# Mean nearest-neighbour distance, density of states near the Fermi level and surface energy, calculated for films that contain tungsten

Using r2SCAN in the unnamed code, the mean nearest-neighbour distance, density of states near the Fermi level and surface energy were calculated for 13 films that contain tungsten, and the results are tabulated below.

```
crystal,crystal structure,film,mean nearest-neighbour distance (Å),DOS within 0.2 eV of the Fermi level (states/eV per atom),surface energy (J/m²)
Nb4WMo5(110),P4/mmm,6.8 Å,2.720,1.11,3.0
TaWMo2(010),Cmm2,6.8 Å,2.711,0.89,3.1
NbW8(100),I4/mmm,14.3 Å,2.686,0.69,4.4
NbW2Mo3(100),C2/m,9.5 Å,2.652,0.72,3.9
W2Si3Ge(010),Amm2,6.9 Å,2.520,0.57,2.2
WMoSi4(100),Cmmm,4.5 Å,2.517,0.65,2.3
W3MoSi8(010),Cmmm,3.9 Å,2.490,1.00,2.6
V3Al2WC2(11-20),P3m1,5.8 Å,2.133,0.66,2.9
WMo2C3(11-20),P-6m2,8.6 Å,2.125,0.38,3.7
VWN2(100),Imm2,5.6 Å,2.016,0.66,2.9
YWO4(010),Cmmm,10.3 Å,1.994,0.44,0.7
WMoN2(11-20),P3m1,8.8 Å,1.984,0.52,1.3
ScWO4(010),Cmmm,6.9 Å,1.969,0.56,0.8
```

Values of surface energy range from 0.7 J/m² for YWO4(010) to 4.4 J/m² for NbW8(100). The mean nearest-neighbour distance and the surface energy broadly move together: crystals with a larger mean nearest-neighbour distance generally have a higher surface energy. Compare W2Si3Ge(010) with WMo2C3(11-20): the mean nearest-neighbour distance is 2.520 Å against 2.125 Å, so larger for W2Si3Ge(010), while the surface energy of W2Si3Ge(010) is lower, 2.2 J/m² against 3.7 J/m². Of the entries, 3 contain niobium. Their mean surface energy is 3.8 J/m², compared with 2.2 J/m² for the others.